# Comparing band gap and mean nearest-neighbour distance across crystals of four elements

I calculated the band gap and mean nearest-neighbour distance of 9 crystals of four elements with WC. The program used was GPAW. The results are collected in the table.

| crystal | structure | band gap (eV) | mean nearest-neighbour distance (Å) |
|---|---|---|---|
| NaSiNO | R3m | 0.00 | 1.784 |
| Ca2CoWO6 | Fm-3m | 0.00 | 2.081 |
| Ba2ZrPbO6 | Fm-3m | 2.38 | 2.261 |
| Al3GaTe2S4 | Cm | 1.84 | 2.341 |
| AlGaAsP | P3m1 | 1.00 | 2.397 |
| Zn4TeSe2S | Pm | 0.67 | 2.400 |
| VMoSi3Ge | Amm2 | 0.00 | 2.594 |
| MgHgTeSe | P3m1 | 0.33 | 2.677 |
| Ge2Sn2TeSe3 | P4/mmm | 0.00 | 2.923 |

I could not find a clear trend between the band gap and the mean nearest-neighbour distance in this table.